This table collects outward shift of the neighbours and gap between filled and empty levels for 10 point defects in crystals that contain gallium, all obtained from PBE calculations in VASP.

```
crystal      crystal structure                                               defect  mean outward shift of neighbours (Å)  gap between filled and empty levels (eV)
ScGa3O6                     R3    Sc-on-Ga antisite (site 3 of 3), cell of 40 atoms                                 0.070                                     3.220
Ga6AsP5                   Pmm2     As-on-P antisite (site 2 of 3), cell of 24 atoms                                 0.064                                     1.228
Al3Ga2As2P3                 Cm    As-on-Al antisite (next to 4 P), cell of 30 atoms                                 0.142                                     0.554
Al3GaP4                  P-43m                   P-on-Ga antisite, cell of 32 atoms                                 0.031                                     0.289
Y2GaInN4                 P-42m                         In vacancy, cell of 31 atoms                                 0.318                                     0.016
AlGa3In4N8                 P-4  N vacancy (next to 1 Ga and 3 In), cell of 31 atoms                                -0.027                                     0.000
AlGa4As4P                  R3m           As vacancy (site 3 of 4), cell of 29 atoms                                -0.248                                     0.000
Al5Ga3Sb4P4                R3m           Al vacancy (site 3 of 5), cell of 47 atoms                                -0.494                                     0.000
AlGaIn2Sb4                  Pm                  Al-on-Ga antisite, cell of 32 atoms                                 0.000                                     0.000
Ga2In3Sb2P3                R3m     P-on-Ga antisite (site 2 of 2), cell of 30 atoms                                 0.032                                     0.000
```

The 6 crystals that contain aluminium have a mean gap between filled and empty levels of 0.141 eV. The others average 1.116 eV. Sorting by outward shift of the neighbours shows a tendency: a larger outward shift of the neighbours is usually paired with a larger gap between filled and empty levels. The tendency does not hold for the In vacancy in Y2GaInN4 and the As-on-P antisite in Ga6AsP5. Although the In vacancy in Y2GaInN4 has the larger outward shift of the neighbours, 0.318 Å against 0.064 Å, its gap between filled and empty levels of 0.016 eV is smaller than the 1.228 eV of the As-on-P antisite in Ga6AsP5.